For 12 crystals that contain oxygen, the maximum atomic spin moments were obtained from r2SCAN calculations carried out with VASP 6.6.1, and the results are collected in the following table. The crystal structures used in these calculations had previously been relaxed with PBE+U. Unlike the other columns, the mean atomic mass is determined by the formula alone and was not calculated.

```
crystal      structure  max. spin moment of an atom (μB)  mean atomic mass (u)
Cs2RbVO3        P2_1/c                              1.66                 64.32
LuYV2O6         Pmc2_1                              1.74                 46.18
Fe3SO6              R3                              3.89                 29.56
BaNi2P2O8          R-3                              1.71                 34.20
Ba2Fe2NiO6        Cmce                              3.84                 49.19
NaNiAs3O9        P-6c2                              1.72                 32.17
MgMn3Ge2O8        C2/m                              4.53                 33.03
Ca3NiBiO6         C2/c                              1.02                 43.99
TiMnAgO4          Pnma                              3.79                 39.24
CaVFeO4           Pnma                              4.04                 30.12
MnReO3F2          Cmcm                              4.54                 46.73
La3Fe5GeO14         P3                              4.03                 43.16
```

Within this set, the mean atomic mass does not follow the maximum atomic spin moment in any recognizable way.